**A table of elastic constant C44, effective hole mass and electronic permittivity for crystals that contain hafnium**

To get a feel for how such data can be read, we start from a table of 6 crystals that contain hafnium. Their elastic constant C44, effective hole mass and electronic permittivity were calculated with PBE+D3(BJ) in VASP. The mean atomic mass is listed only for comparison, since it can be found from the formula without any calculation.

```json
[
  {"crystal": "Hf3SeS5", "structure": "P3m1", "C44 (GPa)": 12, "hole mass (mₑ)": 0.3, "mean atomic mass (u)": 86.1, "electronic relative permittivity": 9.84},
  {"crystal": "HfAsI", "structure": "P3m1", "C44 (GPa)": 15, "hole mass (mₑ)": 1.1, "mean atomic mass (u)": 126.8, "electronic relative permittivity": 12.26},
  {"crystal": "HfSnS4", "structure": "P-3m1", "C44 (GPa)": 11, "hole mass (mₑ)": 0.7, "mean atomic mass (u)": 70.9, "electronic relative permittivity": 8.23},
  {"crystal": "ZrHfS4", "structure": "P-3m1", "C44 (GPa)": 13, "hole mass (mₑ)": 0.6, "mean atomic mass (u)": 66.3, "electronic relative permittivity": 9.61},
  {"crystal": "ZrHf3P4I4", "structure": "P3m1", "C44 (GPa)": 14, "hole mass (mₑ)": 1.1, "mean atomic mass (u)": 104.8, "electronic relative permittivity": 11.57},
  {"crystal": "Zr3HfP4I4", "structure": "P3m1", "C44 (GPa)": 14, "hole mass (mₑ)": 1.1, "mean atomic mass (u)": 90.3, "electronic relative permittivity": 12.22}
]
```

As a rule of thumb for this table, a higher elastic constant C44 mostly comes with a higher electronic permittivity, even if not every pair of crystals follows it. The comparison of ZrHfS4 with Hf3SeS5 goes against the trend. Although ZrHfS4 has the higher elastic constant C44 of the two, 13 GPa rather than 12 GPa, its electronic permittivity is lower: 9.61 against 9.84. If we sort the table by elastic constant C44, HfAsI comes out on top with 15 GPa, and HfSnS4 sits at the bottom with 11 GPa. If we separate the crystals that contain sulfur from the others, we find a mean elastic constant C44 of 12 GPa for these 3 and 14 GPa for the remaining ones.